Calculated maximum atomic spin moment and maximum gap near the Fermi level for point defects in crystals that contain chlorine

Here are maximum atomic spin moment and maximum gap near the Fermi level for 8 point defects in crystals that contain chlorine. None of these are measured. They were calculated with r2SCAN in GPAW. The structures used here come from an earlier relaxation with PBEsol.

| crystal | crystal structure | defect | max. spin moment of an atom (μB) | max. gap near the Fermi level (eV) |
|---|---|---|---|---|
| CsNiCl3 | P6_3/mmc | Cs interstitial, cell of 31 atoms | 1.589 | 1.02 |
| AlH6ClO4 | C2/c | Cu interstitial, cell of 49 atoms | 0.193 | 1.10 |
| LiCl | rock salt | Pt-doped, cell of 32 atoms | 0.707 | 1.71 |
| Cs2PdCl4 | P4/mmm | Cs vacancy, cell of 27 atoms | 0.144 | 2.06 |
| AlGaCl6 | – | Pb-doped, sheet, cell of 32 atoms | 0.205 | 2.80 |
| Li5AgCl6 | P-3m1 | Se-doped, cell of 48 atoms | 0.311 | 3.27 |
| NaCl | rock salt | Cl vacancy, cell of 53 atoms | 0.014 | 4.37 |
| CsCl | CsCl type | Cl vacancy, cell of 31 atoms | 0.008 | 4.57 |

There is a tendency here. A larger maximum atomic spin moment mostly means a smaller maximum gap near the Fermi level. Se-doped Li5AgCl6 and the Cu interstitial in AlH6ClO4 are one exception. The maximum atomic spin moment of Se-doped Li5AgCl6 is larger (0.311 μB against 0.193 μB). But its maximum gap near the Fermi level is larger (3.27 eV against 1.10 eV). The largest maximum gap near the Fermi level in the table belongs to the Cl vacancy in CsCl. The smallest belongs to the Cs interstitial in CsNiCl3.